### Results for crystals of space group P-6m2: minimum optical phonon frequency and elastic constant C44

We calculated minimum optical phonon frequency and elastic constant C44 for 8 crystals of space group P-6m2. All values come from PBEsol calculations carried out in VASP 6.6.1.

| crystal | min. optical phonon at Γ (cm⁻¹) | C44 (GPa) |
|---|---|---|
| W2SiGe | 145 | 205 |
| TiV2CN2 | 193 | 170 |
| NbMo2CN2 | 174 | 224 |
| Zr2Mo3N5 | 85 | 123 |
| Ta2VN3 | 134 | 247 |
| Ca3Te2Se | 60 | 25 |
| Nb2Mo3N5 | 94 | 161 |
| Al2NiCu | 116 | 82 |

On the whole, elastic constant C44 and minimum optical phonon frequency rise together in this table: where the elastic constant C44 is higher, the minimum optical phonon frequency is mostly higher too. The tendency does not hold for Ta2VN3 and TiV2CN2. Although the elastic constant C44 of Ta2VN3 is higher (247 GPa compared with 170 GPa), its minimum optical phonon frequency of 134 cm⁻¹ is lower than the 193 cm⁻¹ of TiV2CN2. Of all the entries, Ta2VN3 reaches the highest elastic constant C44 and Ca3Te2Se the lowest, with 247 GPa and 25 GPa respectively.